Mean nearest-neighbour distance and formation energy of crystals that contain nitrogen

For 8 crystals that contain nitrogen I calculated the mean nearest-neighbour distance and formation energy with MACE-MPA-0, running the calculations in MACE. The table lists the results.

```
crystal   structure  mean nearest-neighbour distance (Å)  formation energy (eV/atom)
GaGeN2     P6_3/mmc                               1.8690                       0.310
MgGeN2        P-6m2                               2.0676                      -0.255
MnMoN         I-4m2                               2.0423                      -0.276
CrW3MoN5       P3m1                               2.1365                      -0.324
NbV2CN2          Pm                               1.9659                      -0.586
ZrHf3N2        Amm2                               2.2391                      -1.286
Zr3HfN4       P-6m2                               2.2883                      -1.719
Hf8B3NO4       R-3m                               2.2981                      -1.820
```

Of all the crystals here, GaGeN2 has the highest formation energy (0.310 eV/atom) and Hf8B3NO4 the lowest formation energy (-1.820 eV/atom). On the whole, a larger mean nearest-neighbour distance goes with a lower formation energy in this table. Against this tendency, the formation energy of MgGeN2 (-0.255 eV/atom) is higher than that of NbV2CN2 (-0.586 eV/atom), although MgGeN2 has a larger mean nearest-neighbour distance (2.0676 Å against 1.9659 Å). For the 3 crystals that contain hafnium, the formation energy averages -1.608 eV/atom, against -0.226 eV/atom for the remaining ones.